Lattice parameter c and product of resistivity and mean free path of crystals of space group R-3m that contain silicon

The following values of the lattice parameter c and product of resistivity and mean free path refer to 13 crystals of space group R-3m that contain silicon and were obtained from r2SCAN calculations performed with the unnamed plane-wave code.

| crystal | c (Å) | resistivity × mean free path (×10⁻¹⁶ Ω m²) |
|---|---|---|
| BaSi2 | 17.896 | 49.9 |
| ZrMoSi2 | 17.937 | 15.7 |
| TiNiSi4 | 22.704 | 21.7 |
| TaSiC2 | 15.195 | 10.8 |
| ZrTaSi2 | 18.255 | 13.5 |
| ZrNbSi2 | 18.399 | 14.7 |
| Y2Si | 18.459 | 25.2 |
| HfNbSi2 | 18.345 | 13.7 |
| TaNiSi4 | 22.593 | 12.3 |
| ZrNiSi4 | 23.788 | 25.9 |
| CaSi2 | 15.814 | 49.8 |
| HfNiSi4 | 23.517 | 21.4 |
| SrSi2 | 16.826 | 62.3 |

Of all entries, the product of resistivity and mean free path is largest for SrSi2 and smallest for TaSiC2, the values being 62.3 ×10⁻¹⁶ Ω m² and 10.8 ×10⁻¹⁶ Ω m² respectively. No consistent relation between the lattice parameter c and the product of resistivity and mean free path can be seen in these data. In the series TiNiSi4 21.7 ×10⁻¹⁶ Ω m², ZrNiSi4 25.9 ×10⁻¹⁶ Ω m², HfNiSi4 21.4 ×10⁻¹⁶ Ω m², in which one element is replaced by the next member of its group, the product of resistivity and mean free path does not change in one direction throughout.